### Computed surface energy and work function for films with (11-20) faces that contain oxygen

This report covers 10 films with (11-20) faces that contain oxygen. Their surface energy and work function were obtained from PBE calculations carried out in VASP 6.6.1 and are given in the following table.

| crystal | crystal structure | film | surface energy (J/m²) | work function (eV) |
|---|---|---|---|---|
| Mg3SeO2(11-20) | P-3m1 | 9.9 Å | 0.4 | 4.0 |
| CoPtSeO(11-20) | R3m | 7.9 Å | 0.4 | 4.9 |
| La2ScFeO6(11-20) | P-6m2 | 5.7 Å | 0.6 | 2.7 |
| Ag2O(11-20) | CdI2 type | 12.8 Å | 0.8 | 5.0 |
| Ga2CO(11-20) | P3m1 | 10.0 Å | 1.0 | 4.9 |
| Li2IrReO6(11-20) | R-3 | 7.7 Å | 1.2 | 5.5 |
| RhAgO2(11-20) | R-3m | 4.7 Å | 1.3 | 4.5 |
| LiCoO2(11-20) | P6_3mc | 5.7 Å | 1.8 | 4.7 |
| LiNbO2(11-20) | P6_3/mmc | 4.4 Å | 2.1 | 3.0 |
| Ti2O(11-20) | CdI2 type | 6.0 Å | 2.1 | 3.2 |

For these crystals, work function and surface energy appear to vary independently of each other. The values of work function are bounded by those of Li2IrReO6(11-20) and La2ScFeO6(11-20), at 5.5 eV and 2.7 eV respectively.